The table lists the maximum zone-centre phonon frequency without LO shift, elastic constant C44, elastic constant C12 and elastic constant C13 of 10 crystals that contain lanthanum, as calculated with MACE-MPA-0+D3(BJ) in MACE 0.3.16.

| crystal | structure | max. phonon at Γ, no LO shift (cm⁻¹) | C44 (GPa) | C12 (GPa) | C13 (GPa) |
|---|---|---|---|---|---|
| LaTaSn2O6 | R-3 | 743.74 | 40.42 | 109.44 | 40 |
| LaTaPb2O6 | R-3 | 730.89 | 41.45 | 101.51 | 81 |
| NaLaHf2O6 | P4/mmm | 807.91 | 59.39 | 80.79 | 112 |
| LaAl2GaO6 | R3 | 735.19 | 67.40 | 144.01 | 102 |
| LaSc2GaO6 | R3 | 657.15 | 63.32 | 139.14 | 95 |
| LaLuO3 | P-3m1 | 530.65 | 75.68 | 147.31 | 98 |
| LaAl2BiO6 | P-3m1 | 820.95 | 108.62 | 149.46 | 144 |
| LaYGeI2 | R3m | 196.75 | 11.37 | 20.80 | 19 |
| La5LuO9 | P3m1 | 525.68 | 61.60 | 135.96 | 83 |
| NaLaTe2 | R-3m | 163.05 | 18.89 | 16.91 | 17 |

- The maximum zone-centre phonon frequency without LO shift is highest for LaAl2BiO6, at 820.95 cm⁻¹, and lowest for NaLaTe2, at 163.05 cm⁻¹.
- Crystals with a higher elastic constant C13 tend to have a higher maximum zone-centre phonon frequency without LO shift as well.
- The tendency does not hold for every pair. For LaLuO3, the elastic constant C13 is higher than for LaTaSn2O6 (98 GPa and 40 GPa), but the maximum zone-centre phonon frequency without LO shift is lower (530.65 cm⁻¹ and 743.74 cm⁻¹).